Listed here are 14 crystals of space group Immm that contain tin with their volume per atom and band gap. I obtained every value from PBE calculations run in Quantum ESPRESSO 7.5.

```
crystal     volume per atom (Å³)  band gap (eV)
Sn                        27.794            0.0
Sn5SeS4                   25.490            0.0
CuAgAu2Sn2                19.804            0.0
La3Sn2N3O4                14.916            1.1
WSn3O8                    12.757            0.0
HfSn3O8                   12.687            1.5
TiSn3O8                   12.117            1.7
Hf2GeSnO8                 12.028            1.9
W3SnO8                    11.919            0.0
Hf2SnO6                   11.139            2.0
Ge3SnO8                   10.478            0.9
HfSi2SnO8                 10.286            2.3
TiSi2SnO8                  9.765            1.9
Si2GeSnO8                  9.545            2.2
```

On the whole, the volume per atom falls as the band gap rises, though not for every pair. La3Sn2N3O4 goes against this. Its band gap is larger than that of W3SnO8 (1.1 eV against 0.0 eV), yet its volume per atom is larger (14.916 Å³ against 11.919 Å³). TiSn3O8 and Ge3SnO8 likewise go against the tendency. Although TiSn3O8 has the larger band gap of the two, at 1.7 eV versus 0.9 eV for Ge3SnO8, its volume per atom of 12.117 Å³ is larger than that of Ge3SnO8, which is 10.478 Å³. The 11 crystals that contain oxygen have a mean band gap of 1.4 eV, against 0.0 eV for the others.